### Crystals of three elements: mean nearest-neighbour distance and density

Below are mean nearest-neighbour distance and density of 12 crystals of three elements. None of the values is measured. They were computed in SIESTA 5.4.2 with PBEsol. Mean atomic mass comes from the chemical formula, not from the calculations.

```
crystal  structure  mean atomic mass (u)  mean nearest-neighbour distance (Å)  density (g/cm³)
CdPbTe2       R-3m                143.70                                3.058             7.96
InTlS2        R-3m                 95.83                                2.778             6.74
GaInSb2     Pmn2_1                107.02                                2.705             5.55
VNi2Sn     Heusler                 71.76                                2.593             8.88
HfSnS4        Cmmm                 70.91                                2.509             5.20
CoP6Te2      P-62m                 55.55                                2.484             4.74
SrCaO2        R-3m                 39.92                                2.452             4.37
MgCd4O5       R-3m                 55.39                                2.293             7.45
Ta4WC5        R-3m                 96.77                                2.205            14.85
CaTiN2       I-42d                 28.99                                2.040             3.44
ScHF2       P4/mmm                 20.99                                1.971             2.24
CrOsO6      P4/mbm                 42.28                                1.824             6.02
```

The mean nearest-neighbour distance and the mean atomic mass tend to rise together. Crystals with a larger mean nearest-neighbour distance mostly have a higher mean atomic mass. HfSnS4 goes against this trend. Its mean nearest-neighbour distance is larger than that of Ta4WC5, 2.509 Å against 2.205 Å. Yet its mean atomic mass is lower, 70.91 u against 96.77 u. The mean nearest-neighbour distance spans from 1.824 Å for CrOsO6 to 3.058 Å for CdPbTe2.